The table below lists lattice parameter b and mean nearest-neighbour distance for 12 crystals of space group P2/m that contain molybdenum. All values are calculated, using PBEsol in SIESTA 5.4.2. Not all of these crystals may be possible to make. The calculations do not show that, and some exist only on paper.

```
crystal    b (Å)  mean nearest-neighbour distance (Å)
Ta3Mo      4.546                                 2.77
NbMo3      4.480                                 2.73
W3Mo       4.449                                 2.73
WMo3       4.442                                 2.72
NbMo       4.513                                 2.70
VMoTe4     3.546                                 2.70
AlWMo2     4.389                                 2.66
HfCrMo2    4.331                                 2.65
ZrHfMo2N4  2.965                                 2.20
HfNbMo2N4  2.924                                 2.19
Nb2Mo2CN3  2.941                                 2.17
TiMo2N3    2.941                                 2.11
```

There is a rough trend. A larger mean nearest-neighbour distance mostly comes with a larger lattice parameter b. W3Mo and NbMo go against this. W3Mo has the larger mean nearest-neighbour distance of the two (2.73 Å against 2.70 Å), but its lattice parameter b is smaller: 4.449 Å against 4.513 Å.